### Elastic constant C12, transverse speed of sound and elastic constant C11 of crystals of three elements

I ran PBEsol calculations in the unnamed code for 19 crystals of three elements, and the table collects the resulting elastic constant C12, transverse speed of sound and elastic constant C11.

```
crystal	structure	C12 (GPa)	transverse speed of sound (km/s)	C11 (GPa)
CaIn2Te4	I-4	16.7	1.07	52
Rb2SeBr6	Fm-3m	10.3	1.31	21
InNiAu2	P4/mmm	135.7	1.53	188
AlGaBi2	P3m1	31.3	1.79	74
La5Pb3Br	P6_3/mcm	41.7	1.93	110
VWC2	R3m	201.2	2.48	310
YAgS2	P-42_1m	58.1	2.53	113
Nb5Cr4W	P4/mmm	147.4	2.62	380
HfCuN2	I4_1/amd	188.9	2.91	453
HfNbN	P4/nmm	166.8	3.13	341
ZrHfN2	R3m	143.3	3.14	315
CaZnO2	R-3m	121.2	3.23	225
NbAl5Ni4	P4/mmm	127.2	3.62	241
Hf4CN3	I4/mmm	110.7	3.66	614
VWO4	I-4m2	100.7	3.91	733
VWC2	P-3m1	150.3	4.50	568
WMo7N8	P3m1	208.6	4.72	574
TiV2C2	R-3m	119.9	5.03	460
Ti3VC4	I4/mmm	126.9	6.22	591
```

At the top end of the elastic constant C11 column sits VWO4 with 733 GPa. At the bottom end sits Rb2SeBr6 with 21 GPa. The elastic constant C11 and the transverse speed of sound broadly move together here. A higher elastic constant C11 usually means a higher transverse speed of sound, though not in every case. Nb5Cr4W goes against this. Its elastic constant C11 is higher than that of CaZnO2 (380 GPa against 225 GPa), yet its transverse speed of sound is lower (2.62 km/s against 3.23 km/s). HfCuN2 and TiV2C2 have nearly the same elastic constant C11 (453 GPa and 460 GPa), but their transverse speeds of sound differ clearly, at 2.91 km/s and 5.03 km/s. If you take only the 5 crystals that contain vanadium, their mean elastic constant C11 is 532 GPa. For the others it is 264 GPa.